Crystals of space group R-3m, calculated density of states near the Fermi level, mean nearest-neighbour distance, minimum optical phonon frequency and maximum zone-centre phonon frequency without LO shift

The following table contains calculated values of the density of states near the Fermi level, mean nearest-neighbour distance, minimum optical phonon frequency and maximum zone-centre phonon frequency without LO shift for 10 crystals of space group R-3m. The calculations were carried out in the unnamed code with PBEsol.

```
crystal   DOS within 0.2 eV of the Fermi level (states/eV per atom)  mean nearest-neighbour distance (Å)  min. optical phonon at Γ (cm⁻¹)  max. phonon at Γ, no LO shift (cm⁻¹)
PtRh                                                            1.7                               2.7203                              126                                 232.0
Au3Pt2                                                          0.5                               2.8203                               33                                 167.2
V2SiC                                                           1.0                               2.1524                              155                                 742.5
Ta2CS                                                           0.3                               2.2873                              156                                 713.4
Nb2Co3Mo                                                        1.2                               2.5401                               83                                 343.6
Mg2Ni3B                                                         0.5                               2.3095                              126                                 419.6
InCu2N                                                          0.5                               2.2386                               67                                 338.6
GaSb                                                            0.0                               2.5573                               37                                 241.0
Sc2Ni3S2                                                        0.5                               2.2965                              −41                                 403.5
TiNiSi4                                                         0.3                               2.3519                              157                                 417.9
```

The largest mean nearest-neighbour distance in the table is found for Au3Pt2 (2.8203 Å), the smallest for V2SiC (2.1524 Å). A larger mean nearest-neighbour distance tends to go with a lower maximum zone-centre phonon frequency without LO shift in this table.

An exception is found in Mg2Ni3B and InCu2N: Mg2Ni3B has the larger mean nearest-neighbour distance of the two (2.3095 Å against 2.2386 Å), yet its maximum zone-centre phonon frequency without LO shift is higher than that of InCu2N (419.6 cm⁻¹ against 338.6 cm⁻¹). Ta2CS and Sc2Ni3S2 have nearly the same mean nearest-neighbour distance (2.2873 Å and 2.2965 Å), but clearly different values of the maximum zone-centre phonon frequency without LO shift (713.4 cm⁻¹ and 403.5 cm⁻¹). Frequencies given with a negative sign are imaginary. A structure for which such a frequency is found is not stable in this form.